For 14 crystals with the spinel structure, we calculate the density, mean nearest-neighbour distance and band gap with LDA, running the calculations in GPAW 26.7.0, and collect the results in the table below. We take the mean atomic mass straight from each formula rather than from the calculations.

```
crystal  density (g/cm³)  mean nearest-neighbour distance (Å)  mean atomic mass (u)  band gap (eV)
Y2CdSe4              5.3                               2.6599                    87            0.4
Ga2CdS4              4.6                               2.4470                    54            1.4
ZnIn2O4              7.0                               2.0345                    51            1.4
Co2PdS4              5.7                               2.2163                    50            0.0
Co2NiS4              5.3                               2.1395                    44            0.0
ZnGa2O4              6.3                               1.9555                    38            2.6
MgMn2S4              3.8                               2.3087                    37            0.0
MgSc2S4              2.8                               2.4475                    35            1.3
Mg2SnO4              5.0                               1.9798                    33            2.2
Mg2GeO4              4.5                               1.8585                    26            3.4
ZnAl2O4              4.7                               1.9059                    26            4.2
Al2CoO4              4.6                               1.9058                    25            0.4
Mg2TiO4              3.7                               1.8910                    23            4.6
Mg2SiO4              3.6                               1.7742                    20            5.2
```

Y2CdSe4 has the largest mean nearest-neighbour distance in the table, 2.6599 Å, while Mg2SiO4 has the smallest, 1.7742 Å. Where the mean nearest-neighbour distance is larger, the mean atomic mass tends to be higher too. Compare MgSc2S4 with ZnIn2O4. The mean nearest-neighbour distance is larger for MgSc2S4, 2.4475 Å against 2.0345 Å, and still the mean atomic mass of MgSc2S4 is lower: 35 u against 51 u. The mean nearest-neighbour distance climbs steadily down the group, as the series Mg2SiO4 1.7742 Å, Mg2GeO4 1.8585 Å, Mg2SnO4 1.9798 Å shows.